# Computed outward shift of the neighbours and defect formation energy of point defects in crystals that contain sulfur

Using PBE+D3(BJ) within VASP, we calculated the outward shift of the neighbours and defect formation energy of 10 point defects in crystals that contain sulfur. The results are collected in the table.

| crystal | crystal structure | defect | mean outward shift of neighbours (Å) | defect formation energy (eV) |
|---|---|---|---|---|
| Sb2Te2S | P3m1 | Sb vacancy (site 5 of 6), cell of 44 atoms | 0.13 | 1.908 |
| LiTi3S6 | P-3m1 | Li-on-S antisite (site 3 of 3), cell of 40 atoms | 0.19 | 3.814 |
| Sb4S4I3Br | Pm | I-on-S antisite (site 3 of 4), cell of 24 atoms | 0.22 | 1.121 |
| Nb2W2SeS7 | P3m1 | W-on-Nb antisite (next to 6 S), cell of 36 atoms | −0.04 | 0.588 |
| Sb4Te5S | P1 | Sb vacancy (site 1 of 4), cell of 29 atoms | 0.16 | 1.525 |
| Nb3WSeS7 | P3m1 | S vacancy (site 6 of 7), cell of 35 atoms | 0.02 | 3.870 |
| Hf2TiS6 | C2/m | Hf vacancy, cell of 26 atoms | 0.02 | 7.917 |
| NbWTe2S2 | P-6m2 | S vacancy, cell of 23 atoms | 0.15 | 3.140 |
| VWS4 | P-6m2 | S vacancy (next to 3 W), cell of 23 atoms | −0.04 | 3.441 |
| Sn4Se3S5 | Pm | Se vacancy (site 1 of 3), cell of 23 atoms | 0.02 | 1.395 |

Among the crystals considered, the Hf vacancy in Hf2TiS6 has the highest defect formation energy (7.917 eV), while the W-on-Nb antisite in Nb2W2SeS7 has the lowest (0.588 eV). Within this table, no clear relation between the outward shift of the neighbours and the defect formation energy is apparent. Separating the 3 crystals that contain antimony from the rest gives mean defect formation energy values of 1.518 eV and 3.452 eV, respectively. The defects considered are neutral. Their energies are given for atoms exchanged with the pure elements.